For 19 crystals that contain tellurium, elastic constant C33, shear modulus, elastic constant C13 and mean nearest-neighbour distance were calculated with MACE-MPA-0, using MACE. The table gives the results.

```
crystal      structure  C33 (GPa)  shear modulus (GPa)  C13 (GPa)  mean nearest-neighbour distance (Å)
B2TeC            I-42d     252.69               106.69      131.3                                1.872
Al2TeC           I-42d      94.13                42.06       69.3                                2.182
Bi2SbTe2S        P-3m1      49.31                11.67       46.5                                3.062
MoTeO6            P4mm     260.17                89.56       42.9                                1.876
Cd5TeSe2S2       I-4m2      51.88                13.82       37.9                                2.662
MnZnTe2          P-3m1      71.92                10.35       37.2                                2.897
Zn2Cd2TeS3        P3m1      94.18                15.80       33.0                                2.471
LaYTe3            P3m1      45.50                10.19       33.0                                3.155
Zn2TeSe            R3m      89.16                22.08       27.4                                2.540
Mg2Zn3CdTe6       P3m1      75.16                15.89       23.8                                2.739
MgZn2Cd2Te5        R3m      69.68                14.37       23.2                                2.765
CuGe3TeSe3      P4/mmm     144.91                31.77       22.9                                2.775
Li2CdSiTe4         I-4      32.18                10.29       21.1                                2.647
NaSbTeSe           R3m      39.08                14.56       18.0                                3.010
Ba3Te2Se         P-6m2      61.68                17.92       17.7                                3.462
KGdTe2            R-3m      43.92                15.51       17.6                                3.247
TiWTe8            P422      61.24                21.38       15.6                                2.839
WTeO6             P4mm     470.21               111.90       12.3                                1.917
Na2TeO3            P-3      59.40                16.00        7.2                                2.082
```

Sorting by shear modulus brings out a trend. A higher shear modulus generally means a higher elastic constant C33. The tendency does not always hold. For KGdTe2, the shear modulus is higher than for MnZnTe2 (15.51 GPa against 10.35 GPa), and still its elastic constant C33 is lower (43.92 GPa against 71.92 GPa). Of the crystals listed, 3 contain oxygen. For them the shear modulus averages 72.49 GPa. The remaining crystals average 23.40 GPa. WTeO6 has the highest shear modulus in the table, 111.90 GPa. LaYTe3 has the lowest, 10.19 GPa.